Table of mean nearest-neighbour distance, formation energy and density for crystals of three elements

I used VASP with rev-vdW-DF2 to calculate the mean nearest-neighbour distance, formation energy and density of 13 crystals of three elements. The table collects the results. The mean atomic mass in the table is not a calculated result. It follows from the formula.

<table>
<tr><th>crystal</th><th>structure</th><th>mean atomic mass (u)</th><th>mean nearest-neighbour distance (Å)</th><th>formation energy (eV/atom)</th><th>density (g/cm³)</th></tr>
<tr><td>GeSnC2</td><td>P3m1</td><td>53.84</td><td>2.029</td><td>0.940</td><td>6.5</td></tr>
<tr><td>LiSn2C4</td><td>Amm2</td><td>41.77</td><td>1.794</td><td>0.694</td><td>4.6</td></tr>
<tr><td>Cu2NCl</td><td>P-6m2</td><td>44.14</td><td>2.031</td><td>0.420</td><td>4.6</td></tr>
<tr><td>Re4Te7S</td><td>P3m1</td><td>139.17</td><td>2.658</td><td>0.166</td><td>9.4</td></tr>
<tr><td>Mn2SbP2</td><td>P6_3/mmc</td><td>58.72</td><td>2.371</td><td>-0.014</td><td>6.3</td></tr>
<tr><td>Au2WS4</td><td>Ima2</td><td>100.86</td><td>2.274</td><td>-0.055</td><td>7.4</td></tr>
<tr><td>Al2Ge2Te5</td><td>P-3m1</td><td>93.02</td><td>2.859</td><td>-0.241</td><td>5.7</td></tr>
<tr><td>PtWSe4</td><td>P3m1</td><td>115.80</td><td>2.543</td><td>-0.262</td><td>8.9</td></tr>
<tr><td>ScBN2</td><td>Pmma</td><td>20.95</td><td>1.616</td><td>-0.976</td><td>3.5</td></tr>
<tr><td>AlBN2</td><td>P-62m</td><td>16.45</td><td>1.557</td><td>-1.027</td><td>2.5</td></tr>
<tr><td>Ge3Sn5O8</td><td>P4mm</td><td>58.71</td><td>2.164</td><td>-1.355</td><td>5.9</td></tr>
<tr><td>MgSn2O3</td><td>Cmme</td><td>51.62</td><td>2.115</td><td>-1.759</td><td>4.7</td></tr>
<tr><td>WO2F2</td><td>Cmcm</td><td>50.77</td><td>1.822</td><td>-2.526</td><td>6.5</td></tr>
</table>

There is no clear tendency linking the formation energy with the mean atomic mass among these crystals. No crystal here has a formation energy above that of GeSnC2 (0.940 eV/atom) or below that of WO2F2 (-2.526 eV/atom). Separating out the 3 crystals that contain oxygen gives a mean formation energy of -1.880 eV/atom for them and -0.036 eV/atom for the rest.